## Crystals of space group I-4 that contain arsenic: elastic constant C33 and bulk modulus

The table lists the elastic constant C33 and bulk modulus of 11 crystals of space group I-4 that contain arsenic, which we calculate with PBEsol in GPAW 26.7.0. The column for mean atomic mass follows directly from each formula and involves no calculation of the crystal. Calculations of this kind do not show whether all of these crystals can be made, and some of them exist only on paper.

| crystal | C33 (GPa) | bulk modulus (GPa) | mean atomic mass (u) |
|---|---|---|---|
| InAsS4 | 30.47 | 18 | 53.0 |
| GaAsS4 | 40.80 | 20 | 45.5 |
| MgHgPb2As4 | 63.86 | 48 | 117.4 |
| BAsO4 | 107.65 | 53 | 25.0 |
| MgHgSn2As4 | 70.77 | 53 | 95.3 |
| Ga5Sb4As | 87.60 | 57 | 91.1 |
| Ga4InAs5 | 103.07 | 68 | 76.8 |
| AlGa4As5 | 109.13 | 71 | 68.0 |
| Be2SiSnAs4 | 120.53 | 74 | 58.1 |
| BeCdSi2As4 | 113.28 | 74 | 59.7 |
| Be2SiGeAs4 | 134.60 | 79 | 52.3 |

A higher elastic constant C33 tends to go with a higher bulk modulus in this set. An exception is BAsO4, whose elastic constant C33 of 107.65 GPa is higher than that of Ga5Sb4As (87.60 GPa), while its bulk modulus, 53 GPa, is lower than that of Ga5Sb4As, 57 GPa.

Be2SiGeAs4 shows the highest bulk modulus in the table (79 GPa), while InAsS4 shows the lowest (18 GPa). The 3 crystals that contain beryllium have a mean bulk modulus of 76 GPa, the others one of 48 GPa.